### Maximum gap near the Fermi level and distance to the site's neighbours of phosphorus-doped crystals

Listed here are 8 phosphorus-doped crystals with their maximum gap near the Fermi level and distance to the site's neighbours, calculated at the optB88-vdW level using CP2K 2026.2.

| crystal | crystal structure | defect | max. gap near the Fermi level (eV) | mean distance to neighbours (Å) |
|---|---|---|---|---|
| Sr2Ca2BiSbO | I4mm | P-doped, cell of 35 atoms | 0.875 | 3.271 |
| Sb2TeSe2 | R3m | P-doped, cell of 35 atoms | 0.300 | 2.937 |
| As2Te3 | P-1 | P-doped, cell of 50 atoms | 0.457 | 2.648 |
| Cd2TeSe | P-4m2 | P-doped, −2.4% biaxial strain in the (001) plane, cell of 32 atoms | 0.214 | 2.527 |
| SiSn3C4 | P-43m | P-doped, cell of 32 atoms | 1.360 | 2.439 |
| WMoS4 | Pmma | P-doped, cell of 24 atoms | 0.533 | 2.433 |
| W2TeSe2S | P3m1 | P-doped, cell of 24 atoms | 0.247 | 2.431 |
| Mo2SeS3 | P3m1 | P-doped, cell of 24 atoms | 0.344 | 2.429 |

I find no clear connection between the maximum gap near the Fermi level and the distance to the site's neighbours of these crystals. P-doped SiSn3C4 has the largest maximum gap near the Fermi level in the table, at 1.360 eV, while P-doped Cd2TeSe has the smallest, at 0.214 eV.